### Germanium-doped crystals: distance to the site's neighbours and change in volume per atom

Below are the distance to the site's neighbours and change in volume per atom of 9 germanium-doped crystals. They were calculated, not measured. The method was SevenNet-l3i5, and the program was SevenNet 0.13.0.

```
crystal     crystal structure                      defect  mean distance to neighbours (Å)  change in volume (%)
Bi2SeO2                I4/mmm  Ge-doped, cell of 25 atoms                            2.767                 4.875
InN               zinc blende  Ge-doped, cell of 32 atoms                            2.510                 4.112
SiO2                       P1  Ge-doped, cell of 24 atoms                            1.754                 1.473
YVO4                 I4_1/amd  Ge-doped, cell of 36 atoms                            1.775                 0.220
Al3Ga3As5P               P3m1  Ge-doped, cell of 48 atoms                            2.450                 0.213
Al3AsP2                 I-4m2  Ge-doped, cell of 30 atoms                            2.385                 0.090
AlInP2                  P-4m2  Ge-doped, cell of 32 atoms                            2.422                 0.038
Bi                       R-3m  Ge-doped, cell of 32 atoms                            3.188                −1.219
KMgSb                  P6_3mc  Ge-doped, cell of 24 atoms                            2.584                −1.226
```

No crystal in the table exceeds the distance to the site's neighbours of Ge-doped Bi, which is 3.188 Å. None falls below that of Ge-doped SiO2, which is 1.754 Å. The changes in volume per atom and the distances to the site's neighbours of these crystals appear unrelated.